# Calculated formation energy and minimum optical phonon frequency of crystals of space group P3m1 that contain tin

For 11 crystals of space group P3m1 that contain tin, the table gives the formation energy and minimum optical phonon frequency as PBEsol calculations in VASP yield them.

```json
[
  {"crystal": "CoCuSnBi", "formation energy (eV/atom)": 0.032, "min. optical phonon at Γ (cm⁻¹)": 115},
  {"crystal": "Ta2GeSn", "formation energy (eV/atom)": 0.458, "min. optical phonon at Γ (cm⁻¹)": 109},
  {"crystal": "SrCdSnH2", "formation energy (eV/atom)": -0.340, "min. optical phonon at Γ (cm⁻¹)": 91},
  {"crystal": "Si5SnC6", "formation energy (eV/atom)": -0.005, "min. optical phonon at Γ (cm⁻¹)": 91},
  {"crystal": "SrSnCO", "formation energy (eV/atom)": -0.782, "min. optical phonon at Γ (cm⁻¹)": 83},
  {"crystal": "GaAuPdSn", "formation energy (eV/atom)": -0.351, "min. optical phonon at Γ (cm⁻¹)": 76},
  {"crystal": "MgSnPbSe3", "formation energy (eV/atom)": -0.709, "min. optical phonon at Γ (cm⁻¹)": 56},
  {"crystal": "Sn2SbI", "formation energy (eV/atom)": -0.172, "min. optical phonon at Γ (cm⁻¹)": 55},
  {"crystal": "Ge2SnS3", "formation energy (eV/atom)": -0.323, "min. optical phonon at Γ (cm⁻¹)": 44},
  {"crystal": "SnPbSeS", "formation energy (eV/atom)": -0.429, "min. optical phonon at Γ (cm⁻¹)": 39},
  {"crystal": "SiGe2Sn3", "formation energy (eV/atom)": 0.120, "min. optical phonon at Γ (cm⁻¹)": 34}
]
```

The minimum optical phonon frequency varies from crystal to crystal without any evident link to the formation energy. SiGe2Sn3 has the lowest minimum optical phonon frequency of the set and CoCuSnBi the highest, with 34 cm⁻¹ and 115 cm⁻¹.